### Lattice parameter a and formation energy for a set of crystals of space group P4_2/mnm that contain phosphorus

The table covers 11 crystals of space group P4_2/mnm that contain phosphorus. Their lattice parameter a and formation energy were not measured but calculated, using PBE as implemented in VASP.

```
crystal,a (Å),formation energy (eV/atom)
LuV4P2,7.86,-0.765
ErNi4P2,7.05,-0.845
TmNi4P2,7.04,-0.846
HfNi4P2,6.91,-0.778
HoNi4P2,7.07,-0.843
ScCr4P2,6.84,-0.578
NdCr4P2,7.44,-0.492
DyCo4P2,7.06,-0.763
YNi4P2,7.08,-0.843
YFe4P2,7.02,-0.701
HoFe4P2,7.01,-0.706
```

No clear connection between the lattice parameter a and the formation energy appeared in these data. The lattice parameter a was largest for LuV4P2 and smallest for ScCr4P2, with values of 7.86 Å and 6.84 Å.